# Calculated electron affinity, ionisation energy and minimum direct gap of films that contain nitrogen

For 6 films that contain nitrogen, the electron affinity, ionisation energy and minimum direct gap given below were obtained from PBEsol calculations performed with GPAW with local orbitals. All structures used here were relaxed beforehand with PBE.

| crystal | crystal structure | film | electron affinity (eV) | ionisation energy (eV) | minimum direct gap (eV) |
|---|---|---|---|---|---|
| InN(11-20) | wurtzite | 5.4 Å | 4.89 | 5.2 | 0.35 |
| Al5Ga3In2N10(11-20) | – | 8 Å, In at the surface | 4.03 | 5.3 | 1.33 |
| GaAlN2(11-20) | – | 8 Å, Ga at the surface | 3.74 | 5.8 | 2.04 |
| Si2N2O(010) | Cmc2_1 | 8.3 Å | 3.27 | 6.4 | 3.17 |
| Al5Ga3B2N10(11-20) | – | 8 Å, B at the surface | 3.27 | 5.4 | 2.11 |
| Sc2Al5Ga3N10(11-20) | – | 8 Å, Sc at the surface | 2.12 | 4.4 | 2.31 |

Among the crystals considered, Si2N2O(010) has the largest minimum direct gap (3.17 eV) and InN(11-20) the smallest (0.35 eV). For most of the crystals, a larger minimum direct gap goes together with a smaller electron affinity. An exception is Si2N2O(010): its minimum direct gap (3.17 eV) is larger than that of Sc2Al5Ga3N10(11-20) (2.31 eV), yet its electron affinity (3.27 eV) is larger than that of Sc2Al5Ga3N10(11-20) (2.12 eV).